Below are 10 crystals with the zinc-blende structure with their band gaps. The values come from revPBE calculations in FLEUR. The crystal structures had previously been relaxed with PBEsol. The mean atomic mass is not a calculated result. It follows from the formula.

| crystal | band gap (eV) | mean atomic mass (u) |
|---|---|---|
| MgO | 3.714 | 20 |
| BeS | 3.182 | 21 |
| AlAs | 1.516 | 51 |
| ZnTe | 1.425 | 96 |
| BP | 1.240 | 21 |
| BAs | 1.208 | 43 |
| CdTe | 0.865 | 120 |
| ZnO | 0.780 | 41 |
| HfN | 0.000 | 96 |
| HgTe | 0.000 | 164 |

There is a general tendency for the mean atomic mass to decrease as the band gap increases. ZnTe and ZnO go against this: ZnTe has the larger band gap (1.425 eV against 0.780 eV), yet its mean atomic mass is higher (96 u against 41 u).

Likewise, AlAs and BP do not follow the pattern. AlAs has the larger band gap, 1.516 eV against 1.240 eV. Its mean atomic mass, however, is higher than the one obtained for BP: 51 u compared with 21 u. Along ZnTe 1.425 eV, CdTe 0.865 eV, HgTe 0.000 eV, where one element moves down its group, the band gap falls throughout.